**Crystals of space group Fmm2: Young's modulus, Poisson's ratio and longitudinal speed of sound**

I calculated the Young's modulus, Poisson's ratio and longitudinal speed of sound of 9 crystals of space group Fmm2 with PET-MAD-S 1.6 in UPET 0.3.1, and the results are in the table below. The mean atomic mass in the table is not a result of the calculations. It follows directly from the formula.

```
crystal,Young's modulus (GPa),Poisson's ratio,longitudinal speed of sound (km/s),mean atomic mass (u)
ZnCd3Te2Se2,45.5,0.329,3.5,101.97
ZrTa2MoSi2,236.4,0.252,5.3,100.87
Pb2SeS3,61.4,0.295,3.5,98.26
Ga2In2Sb3P,68.0,0.272,4.0,95.67
Ga3InSb2P2,83.9,0.258,4.5,78.68
Cu12Sn3Sb,98.3,0.348,4.1,77.53
W2MoSi5Ge,384.7,0.165,6.7,75.19
ZnCu2SnSe2S2,72.1,0.318,4.5,66.66
ScAl3Ga4P8,91.8,0.303,6.2,40.79
```

There is a general tendency for the Young's modulus and the longitudinal speed of sound to rise together, though not in every case. Compare Cu12Sn3Sb and Ga3InSb2P2: the Young's modulus is higher for Cu12Sn3Sb (98.3 GPa, against 83.9 GPa), but the longitudinal speed of sound is lower (4.1 km/s, against 4.5 km/s). For the 3 crystals that contain selenium, the average Young's modulus is 59.7 GPa. For all the others it is 160.5 GPa. The Young's modulus ranges from 45.5 GPa for ZnCd3Te2Se2 to 384.7 GPa for W2MoSi5Ge.